The density, formation energy and mean nearest-neighbour distance of 12 crystals of space group Pm are shown below. They were computed with the unnamed plane-wave code at the r2SCAN level.

```
crystal,density (g/cm³),formation energy (eV/atom),mean nearest-neighbour distance (Å)
Ca4Cl5F3,2.783,-3.226,2.5071
AlGa2BP4,3.470,-0.404,2.1777
LiSbSeS,4.220,-0.725,2.5380
Zr4S5O3,4.221,-2.344,2.2854
Y2Sc3InN6,4.766,-1.625,2.1560
HfTi7Si8,5.096,-0.803,2.4879
InCuSeS,5.263,-0.603,2.3787
HfTiMo2Si8,6.040,-0.317,2.4902
NiCu2PtSi4,7.601,-0.208,2.3415
ZrHf3Si2C2,10.290,-0.446,2.3519
TiTaNb3Ru5,10.858,-0.440,2.6284
PdPt7Si7Ge,11.877,-0.651,2.4238
```

No clear link between the mean nearest-neighbour distance and the density appears in these data.